This entry collects work function and density of states near the Fermi level of 11 films with (100) faces. We calculated everything with optB88-vdW, using CP2K. Structures come from an earlier relaxation with PBE.

```
crystal	crystal structure	film	work function (eV)	DOS within 0.2 eV of the Fermi level (states/eV per atom)
Sr2ZnNiP2F2(100)	–	8 Å, Ni at the surface	3.998	0.30
ZrHfGe2(100)	Pmmn	6.0 Å	4.218	0.75
TaMoN(100)	P4/nmm	7.7 Å	4.263	0.69
CaPd2Ge2(100)	I4/mmm	8.7 Å	4.269	0.57
WMoSi4(100)	C2/m	11.8 Å	4.702	0.40
MoSiGe(100)	I4mm	6.6 Å	4.772	0.78
WMoN2(100)	Imm2	8.6 Å	4.772	0.59
WP2(100)	C2/m	7.4 Å	4.972	0.55
NiIrSi2(100)	Pmn2_1	12.2 Å	5.126	0.33
Pt3Ge2(100)	Cmcm	5.3 Å	5.319	0.52
Cu3Se2(100)	P-42_1m	9.6 Å	5.680	0.71
```

Work function and density of states near the Fermi level look unrelated in this set, at least as far as we can tell from the table. Of all crystals in the table, Cu3Se2(100) has the largest work function (5.680 eV) and Sr2ZnNiP2F2(100) the smallest work function (3.998 eV).